## Calculated Debye temperature, density, elastic constant C13 and elastic constant C12 for crystals that contain vanadium

Listed below are the Debye temperature, density, elastic constant C13 and elastic constant C12 of 7 crystals that contain vanadium. The values were calculated with UPET at the PET-OMAD-S level.

| crystal | structure | elastic Debye temperature (K) | density (g/cm³) | C13 (GPa) | C12 (GPa) |
|---|---|---|---|---|---|
| TaVN | P4/nmm | 527 | 12.01 | 140.6 | 235 |
| V3B3N8 | P-6 | 669 | 3.70 | 156.8 | 177 |
| Ta3VN4 | P-6m2 | 602 | 13.31 | 152.6 | 174 |
| Hf2Ti2VN5 | R-3m | 609 | 9.57 | 190.8 | 150 |
| VWSi2Ge2 | P4/mmm | 543 | 8.78 | 95.6 | 123 |
| LuVO4 | I4_1/amd | 397 | 6.23 | 60.2 | 61 |
| Li2TaVSe6 | R3 | 203 | 5.88 | 32.1 | 26 |

In most cases, the Debye temperature is higher where the elastic constant C13 is higher. An exception is provided by TaVN and VWSi2Ge2: TaVN has the higher elastic constant C13 (140.6 GPa against 95.6 GPa), yet its Debye temperature is lower (527 K against 543 K). Among the crystals listed, V3B3N8 exhibits the highest Debye temperature, at 669 K, while Li2TaVSe6 exhibits the lowest, at 203 K. The synthesisability of these crystals is not addressed by calculations of this type, and a number of them are purely hypothetical.